Using MS2 in VASP, we obtained the minimum direct gap and effective hole mass of 6 crystals that contain yttrium. The table shows them. Structural relaxation was done separately, with PBE. The mean atomic mass is not a calculated result. It follows from the formula.

| crystal | minimum direct gap (eV) | hole mass (mₑ) | mean atomic mass (u) |
|---|---|---|---|
| YScO3 (Pnma) | 5.0 | 0.99 | 36.4 |
| YAl7N8 (P3m1) | 2.9 | 1.13 | 24.4 |
| YTaO4 (P-4m2) | 2.9 | 1.38 | 55.6 |
| YNbO4 (I4_1md) | 3.1 | 2.01 | 41.0 |
| YTaO4 (P2/c) | 4.6 | 2.09 | 55.6 |
| YTaO4 (I-4m2) | 3.2 | 2.92 | 55.6 |

In this table, minimum direct gap and mean atomic mass show no clear relation.